**Calculated net spin moment per atom and volume per atom of crystals that contain vanadium**

The table below holds the net spin moment per atom and volume per atom for 9 crystals that contain vanadium. All values are computed with PBE in VASP 6.6.1.

```
crystal	net moment per atom (μB)	volume per atom (Å³)
V3Mn3Ga5 (P6_3/mmc)	0.465	14.4
HfVSe4 (P4/mmm)	0.334	21.9
La2VGe6 (C2/m)	0.144	21.6
VAlCu4O6 (F222)	0.009	10.0
MgV4Ge11 (P4mm)	0.005	17.2
TaVSi4 (P2)	0.000	13.8
Zr10V3Ge (P6_3/mmc)	0.000	20.9
Na3V4Au (Pmmn)	0.000	24.5
Ti10V3Ge (P6_3/mmc)	0.000	16.7
```

I could not find a clear link between the net spin moment per atom and the volume per atom in these data. Of all the crystals here, Na3V4Au has the largest volume per atom (24.5 Å³) and VAlCu4O6 the smallest volume per atom (10.0 Å³).